Here we look at 10 crystals of two elements. The table shows their Drude plasma energy and c-axis product of resistivity and mean free path. We calculated these values with r2SCAN, using VASP 6.6.1. All structures had been relaxed in advance. That relaxation used PBEsol, a different method. One column is different from the others. The mean atomic mass comes from the formula, not from the calculations.

```
crystal  structure  Drude plasma energy (eV)  c-axis product of resistivity and mean free path (×10⁻¹⁶ Ω m²)  mean atomic mass (u)
Ca2N          R-3m                      2.83                                                           293.8                  31.4
TiS         P4/nmm                      5.41                                                            56.7                  40.0
ZrS         P4/nmm                      6.38                                                            22.3                  61.6
TiAl2       I4/mmm                      4.84                                                            15.0                  33.9
AuPd        P4/mmm                      6.73                                                            12.2                 151.7
CaLi     CsCl type                      5.74                                                            10.9                  23.5
TaAl2       I4/mmm                      6.34                                                             7.6                  78.3
AlIn        P4/mmm                     12.16                                                             5.1                  70.9
RhRu        P4/mmm                      9.80                                                             3.8                 102.0
PtIr        P4/mmm                      8.82                                                             3.5                 193.7
```

The c-axis product of resistivity and mean free path is largest for Ca2N. Its value is 293.8 ×10⁻¹⁶ Ω m². The c-axis product of resistivity and mean free path is smallest for PtIr. Its value is 3.5 ×10⁻¹⁶ Ω m². Now compare the c-axis product of resistivity and mean free path with the Drude plasma energy. Crystals with a larger c-axis product of resistivity and mean free path mostly have a lower Drude plasma energy. This is a tendency, not a strict rule. Not every crystal follows this trend. Compare ZrS with CaLi. ZrS has the larger c-axis product of resistivity and mean free path of the two, 22.3 ×10⁻¹⁶ Ω m² against 10.9 ×10⁻¹⁶ Ω m². Yet its Drude plasma energy is higher, 6.38 eV against 5.74 eV. The same kind of exception appears with AuPd and TaAl2. With 12.2 ×10⁻¹⁶ Ω m², AuPd has the larger c-axis product of resistivity and mean free path of the two, since TaAl2 has 7.6 ×10⁻¹⁶ Ω m². Its Drude plasma energy, however, is higher. It is 6.73 eV for AuPd and 6.34 eV for TaAl2.